# Crystals that contain niobium: minimum direct gaps

For 6 crystals that contain niobium, the minimum direct gaps were calculated with HSE06 using the unnamed code, and the results are collected in the following table. Structural relaxation was done separately, with PBEsol, before the properties were calculated. The mean atomic mass is not a result of the calculations. It follows directly from the chemical formula.

| crystal | minimum direct gap (eV) | mean atomic mass (u) |
|---|---|---|
| K3Ta2NbO9 (P4/mmm) | 3.56 | 47.74 |
| NbAlO4 (P-4m2) | 3.68 | 30.65 |
| LaNbSe4 (C2/c) | 0.52 | 91.28 |
| Na2TaNbO6 (P4/mmm) | 3.40 | 41.58 |
| Li2TaNbO6 (P4/mmm) | 3.47 | 38.37 |
| K2TaNbO6 (P4/mmm) | 3.31 | 44.80 |

The values of minimum direct gap span the interval between LaNbSe4, at 0.52 eV, and NbAlO4, at 3.68 eV. In general, the mean atomic mass is lower where the minimum direct gap is larger, with some exceptions. Not every pair follows this rule. With 3.56 eV against 3.40 eV, K3Ta2NbO9 has a larger minimum direct gap than Na2TaNbO6, but its mean atomic mass is higher: 47.74 u compared with 41.58 u. A clear trend appears in the series Li2TaNbO6 3.47 eV, Na2TaNbO6 3.40 eV, K2TaNbO6 3.31 eV. Here a single element moves down its group, and the minimum direct gap becomes smaller each time.